The table below summarises the lattice parameter c, lattice parameter b and density of states near the Fermi level of 13 crystals of space group Pm that contain germanium. All values were obtained from PBE calculations performed in Quantum ESPRESSO.

| crystal | c (Å) | b (Å) | DOS within 0.2 eV of the Fermi level (states/eV per atom) |
|---|---|---|---|
| CoNiSi4Ge2 | 6.7163 | 3.7948 | 0.387 |
| NiPd3Si2Ge2 | 6.1674 | 3.5120 | 0.319 |
| Ni3RuSi3Ge | 6.0876 | 3.1087 | 0.260 |
| Ni3PdGe4 | 5.9739 | 3.5175 | 0.318 |
| Ti3VSi3Ge | 7.0138 | 3.6138 | 0.623 |
| Ti2Ni2Si3Ge | 6.5731 | 2.9048 | 0.626 |
| PdPt3Ge4 | 6.1970 | 3.7184 | 0.272 |
| CoNi3Si3Ge | 5.7762 | 3.2772 | 0.291 |
| TiPt3Si3Ge | 6.2936 | 3.6308 | 0.557 |
| NiPd2PtGe4 | 6.1538 | 3.6287 | 0.333 |
| CoPt3Si2Ge2 | 6.1183 | 3.6072 | 0.312 |
| Pd2Pt2Si3Ge | 6.1181 | 3.5849 | 0.284 |
| Ni3IrSi3Ge | 5.8849 | 3.4101 | 0.290 |

The highest density of states near the Fermi level in the table belongs to Ti2Ni2Si3Ge (0.626 states/eV per atom), and the lowest to Ni3RuSi3Ge (0.260 states/eV per atom). On the whole, the data show a positive tendency, with a higher density of states near the Fermi level mostly found alongside a larger lattice parameter c. Comparing PdPt3Ge4 with Ni3PdGe4 illustrates a departure from the trend. With a lattice parameter c of 6.1970 Å against 5.9739 Å, PdPt3Ge4 might be expected to follow the pattern, yet its density of states near the Fermi level of 0.272 states/eV per atom is lower than the 0.318 states/eV per atom found for Ni3PdGe4. A further exception is found for Ni3RuSi3Ge and CoNi3Si3Ge: Ni3RuSi3Ge has the larger lattice parameter c of the two (6.0876 Å against 5.7762 Å), yet its density of states near the Fermi level (0.260 states/eV per atom) is lower than that of CoNi3Si3Ge (0.291 states/eV per atom). A mean density of states near the Fermi level of 0.602 states/eV per atom is obtained for the 3 crystals that contain titanium, as opposed to 0.307 states/eV per atom for the rest of the set.